In this table you will find 20 films that contain aluminium. I computed their density of states near the Fermi level and mean nearest-neighbour distance with PBEsol, running GPAW 26.7.0.

| crystal | crystal structure | film | DOS within 0.2 eV of the Fermi level (states/eV per atom) | mean nearest-neighbour distance (Å) |
|---|---|---|---|---|
| AlGaIrRu(110) | P4mm | 6.3 Å | 0.93 | 2.5519 |
| TiAl(11-20) | WC type | 8.5 Å | 0.91 | 2.7182 |
| Al3CuAg(11-20) | P3m1 | 4.2 Å | 0.34 | 2.5512 |
| Mn2AlW(110) | Heusler | 4.1 Å | 0.96 | 2.4440 |
| TiAlSi(001) | – | 7 Å, Al at the surface | 0.83 | 2.5377 |
| Li2AlGa2As(11-20) | P3m1 | 8.5 Å | 0.16 | 2.6218 |
| BaAl4(100) | I4/mmm | 4.5 Å | 0.71 | 2.8278 |
| AlIn3Pt2(111) | – | 15 Å, Al at the surface | 0.41 | 2.7046 |
| Ti2AlSi3(010) | Amm2 | 5.4 Å | 1.01 | 2.5598 |
| AlPt4Si3(100) | – | 11 Å, Al at the surface | 0.45 | 2.4136 |
| AlIn2Ni2(0001) | – | 10 Å, Al at the surface | 0.34 | 2.5120 |
| LiAl(110) | Fd-3m | 6.7 Å | 0.26 | 2.7079 |
| Al2CoCu(100) | Pmn2_1 | 6.2 Å | 0.70 | 2.4317 |
| AlPb(100) | C2/m | 21.1 Å | 0.47 | 2.9669 |
| Al2CoAg(110) | P4mm | 9.0 Å | 0.65 | 2.4732 |
| Zr5Al6Ga9(100) | – | 10 Å, Al at the surface | 0.63 | 2.7317 |
| Al3Ru2(101) | I4/mmm | 9.0 Å | 0.44 | 2.5063 |
| Zr3Hf3Al2(0001) | – | 10 Å, Hf at the surface | 1.45 | 2.9686 |
| Mn2ZnAl(110) | P4/mmm | 3.8 Å | 1.06 | 2.5632 |
| Al4CuRu(100) | I422 | 8.9 Å | 0.57 | 2.5062 |

Of the crystals in the table, Zr3Hf3Al2(0001) has the highest density of states near the Fermi level (1.45 states/eV per atom) and Li2AlGa2As(11-20) the lowest (0.16 states/eV per atom). I can make out no clear relation between density of states near the Fermi level and mean nearest-neighbour distance in this table. Of the crystals in the table, 3 contain titanium. Their mean density of states near the Fermi level is 0.92 states/eV per atom, against 0.62 states/eV per atom for the remaining ones.